### Volume per atom, band gap, density of states near the Fermi level and density of crystals that contain phosphorus

This table contains calculated values of volume per atom, band gap, density of states near the Fermi level and density for 15 crystals that contain phosphorus. All calculations were done in GPAW using LDA.

```
crystal             volume per atom (Å³)  band gap (eV)  DOS within 0.2 eV of the Fermi level (states/eV per atom)  density (g/cm³)
W3Mo3B2P2 (Amm2)                  12.388           0.00                                                       0.54             12.4
In4Bi3P (Amm2)                    26.277           0.00                                                       0.44              8.8
TaNbMoP3 (P-6)                    14.791           0.00                                                       0.41              8.7
CrWP2I2 (P-6m2)                   18.892           0.00                                                       0.55              8.1
Hg2PCl (P3m1)                     26.657           0.00                                                       0.15              7.3
NaAg2Au2P4 (P-3m1)                19.937           0.00                                                       0.40              7.0
SrRu2P2 (I4/mmm)                  17.302           0.00                                                       0.32              6.8
CaRu2P2 (I4/mmm)                  15.347           0.00                                                       0.28              6.6
In2SbP (P3m1)                     28.677           0.00                                                       0.05              5.5
GaSbP2 (P-4m2)                    23.845           0.00                                                       0.50              4.4
AlSbAsP (R3m)                     25.875           0.00                                                       0.14              4.1
Al2InSbP2 (P3m1)                  23.893           0.00                                                       0.14              4.1
Al2GaPN2 (P3m1)                   13.461           0.00                                                       0.10              3.8
Mg2SnPCl3 (P4/mmm)                21.860           0.00                                                       0.14              3.3
AlP (WC type)                     16.171           0.00                                                       0.32              3.0
```

Crystals with a higher density of states near the Fermi level mostly also have a higher density. One exception is AlP. Its density of states near the Fermi level is higher than that of In2SbP (0.32 states/eV per atom against 0.05 states/eV per atom), but its density, 3.0 g/cm³, is lower than that of In2SbP, 5.5 g/cm³. GaSbP2 and Hg2PCl also deviate from the trend: GaSbP2 has the higher density of states near the Fermi level (0.50 states/eV per atom against 0.15 states/eV per atom), but its density is lower (4.4 g/cm³ against 7.3 g/cm³). Averaged over the 4 crystals that contain aluminium, the density is 3.8 g/cm³, compared with 7.2 g/cm³ for the remaining crystals. W3Mo3B2P2 has the highest density (12.4 g/cm³) and AlP the lowest (3.0 g/cm³). With LDA, calculated band gaps tend to be smaller than the measured values. Because volumes from LDA are usually slightly smaller than measured, the resulting densities are slightly overestimated.